### Mean nearest-neighbour distance and work function across films with (11-20) faces

VASP 6.6.1 calculations at the PBEsol level gave the mean nearest-neighbour distance and work function of the 11 films with (11-20) faces listed here.

| crystal | crystal structure | film | mean nearest-neighbour distance (Å) | work function (eV) |
|---|---|---|---|---|
| Hf2P2S(11-20) | P-3m1 | 3.8 Å | 2.4558 | 4.5 |
| NiAs(11-20) | – | 7 Å, Ni at the surface | 2.3272 | 5.0 |
| Ni2AsP(11-20) | P-6m2 | 7.0 Å | 2.2308 | 5.1 |
| Al2GaCo2(11-20) | P3m1 | 8.0 Å | 2.3881 | 4.7 |
| LiCoO2(11-20) | R-3m | 5.6 Å | 1.8686 | 4.4 |
| MgBi(11-20) | – | 9 Å, Mg at the surface | 3.0039 | 3.6 |
| Al3CoCu(11-20) | P3m1 | 8.1 Å | 2.3978 | 4.7 |
| BiAs(11-20) | R3m | 4.2 Å | 2.7656 | 4.2 |
| PdBi(11-20) | NiAs type | 10.7 Å | 2.7617 | 4.4 |
| PtTe(11-20) | R-3m | 4.0 Å | 2.4839 | 4.5 |
| In3NiPd(11-20) | P3m1 | 6.7 Å | 2.6487 | 4.4 |

- As a rule, a larger work function goes with a smaller mean nearest-neighbour distance in this table.
- Compare Al3CoCu(11-20) and LiCoO2(11-20): the work function is 4.7 eV against 4.4 eV, the mean nearest-neighbour distance 2.3978 Å against 1.8686 Å, so Al3CoCu(11-20) combines a larger work function with a mean nearest-neighbour distance that is larger.
- The largest work function belongs to Ni2AsP(11-20), the smallest to MgBi(11-20).